**Worked example: the mean nearest-neighbour distance and band gap of crystals that contain oxygen**

The table below lists the mean nearest-neighbour distance and band gap of 18 crystals that contain oxygen. All values were calculated with PBEsol in Quantum ESPRESSO 7.5.

| crystal | mean nearest-neighbour distance (Å) | band gap (eV) |
|---|---|---|
| TiGeO4 (P-3m1) | 1.753 | 3.11 |
| SrCrO4 (I4_1/amd) | 1.793 | 2.42 |
| ZnCu2O4 (I4_1/amd) | 1.851 | 0.41 |
| NbCrO4 (I4_1md) | 1.927 | 0.62 |
| ZrTi3O8 (P2/m) | 1.969 | 1.99 |
| La3Al2RuO9 (P4/mmm) | 2.053 | 0.00 |
| InAg5AsO6 (P312) | 2.058 | 0.00 |
| LaCuO3 (cubic perovskite) | 2.069 | 0.00 |
| CsW2O6 (Fd-3m) | 2.078 | 0.00 |
| Sr2VO4 (I4/mmm) | 2.078 | 0.00 |
| Sr2TaBiO6 (R-3) | 2.118 | 2.40 |
| HfPbO3 (P4mm) | 2.137 | 2.18 |
| In2Cd3O6 (R3m) | 2.157 | 0.00 |
| Hf3Nb2O10 (I4/mmm) | 2.158 | 0.00 |
| LaScO3 (cubic perovskite) | 2.176 | 2.76 |
| Ba2NbSnO6 (P4/mmm) | 2.211 | 0.00 |
| ZrSO (P4/nmm) | 2.356 | 0.60 |
| Ca4BiSbO (I4mm) | 2.684 | 0.81 |

The crystals Hf3Nb2O10 and LaScO3 agree closely in mean nearest-neighbour distance (2.158 Å against 2.176 Å) but differ markedly in band gap (0.00 eV against 2.76 eV). The band gap does not follow the mean nearest-neighbour distance in any clear way here.